This table gives elastic constant C12 and transverse speed of sound for 12 crystals of four elements. The values are not measured. They were calculated with PET-OMat-S, using UPET 0.3.1.

```
crystal	C12 (GPa)	transverse speed of sound (km/s)
Y2Sc2InN5 (R3m)	97.65	4.292
YSc3GaN5 (R3m)	120.25	4.182
V3WSi2C2 (P3m1)	119.12	4.011
Li2CoCuO4 (I-4m2)	86.55	3.919
Zr2TiTaN4 (P4/mmm)	135.25	3.856
Hf3VWC5 (R3m)	146.01	3.844
Li2ZrMoO6 (R3)	53.43	3.689
ZrTi2MnO6 (R3)	149.10	3.482
HfTaVC2 (R3m)	115.10	3.385
TaWMoC2 (R3m)	163.88	3.003
Al4CdAs4Se (R3m)	38.09	2.886
Fe5Co2PdPt2 (P4/mmm)	103.51	2.614
```

For these crystals, the elastic constant C12 and the transverse speed of sound are not related in any obvious way. The highest transverse speed of sound in the table belongs to Y2Sc2InN5 (4.292 km/s), and the lowest to Fe5Co2PdPt2 (2.614 km/s).